### Volume per atom, estimated Vickers hardness, elastic constant C33 and bulk modulus of crystals of three elements from calculation

I ran PET-OMat-S calculations in UPET for 9 crystals of three elements, and the table gives the volume per atom, estimated Vickers hardness, elastic constant C33 and bulk modulus that came out of them.

```
crystal  structure  volume per atom (Å³)  estimated Vickers hardness (GPa)  C33 (GPa)  bulk modulus (GPa)
InAlSb2       P3m1                 33.28                               3.3         87               42.48
In2SbP       P-4m2                 31.28                               3.6         67               45.60
GaIn5P6       P3m1                 25.52                               4.9        126               59.82
In3As2N      I-4m2                 24.36                               4.3         81               62.16
Ga2AsP       P-4m2                 22.29                               6.4        107               65.53
Ge4SnC        P3m1                 21.81                               4.1        125               59.30
In6PN5        P3m1                 17.55                               6.4        183              102.48
Ga2BP3       I-4m2                 17.48                               9.6        175               98.69
Al5GaN6         R3                 10.82                              18.2        365              188.61
```

Crystals with a higher elastic constant C33 mostly have a smaller volume per atom. GaIn5P6 and Ga2AsP go against this: with 126 GPa against 107 GPa, GaIn5P6 has the higher elastic constant C33, while its volume per atom (25.52 Å³) is larger than that of Ga2AsP (22.29 Å³). I find the highest elastic constant C33 for Al5GaN6, 365 GPa, and the lowest for In2SbP, 67 GPa. The 3 crystals that contain nitrogen have a mean elastic constant C33 of 210 GPa, the others one of 114 GPa.